The following table contains calculated density and mean nearest-neighbour distance for 9 crystals that contain sulfur. The calculations were done with LDA in CP2K.

| crystal | structure | density (g/cm³) | mean nearest-neighbour distance (Å) |
|---|---|---|---|
| Mg3ZnS4 | Cm | 2.58 | 2.369 |
| Na3PS4 | I-43m | 2.40 | 2.328 |
| TlBiS2 | R-3m | 7.80 | 2.886 |
| Hg6TeSeS4 | P3m1 | 7.96 | 2.555 |
| Cd4TeSeS2 | Pmmm | 6.80 | 2.754 |
| Sn2Pb3Te3S2 | Imm2 | 7.62 | 2.961 |
| TiS2 | P-3m1 | 3.59 | 2.382 |
| Mg2ZnS3 | I-4m2 | 2.75 | 2.377 |
| TiS2 | Fd-3m | 3.48 | 2.384 |

Crystals with a larger mean nearest-neighbour distance tend to have a higher density as well, although the trend is not without exceptions. For Sn2Pb3Te3S2 and Hg6TeSeS4, the trend is reversed: Sn2Pb3Te3S2 has the larger mean nearest-neighbour distance of the two (2.961 Å and 2.555 Å), but the density of Sn2Pb3Te3S2 (7.62 g/cm³) is lower than that of Hg6TeSeS4 (7.96 g/cm³). In this set, the mean nearest-neighbour distance is largest for Sn2Pb3Te3S2 and smallest for Na3PS4.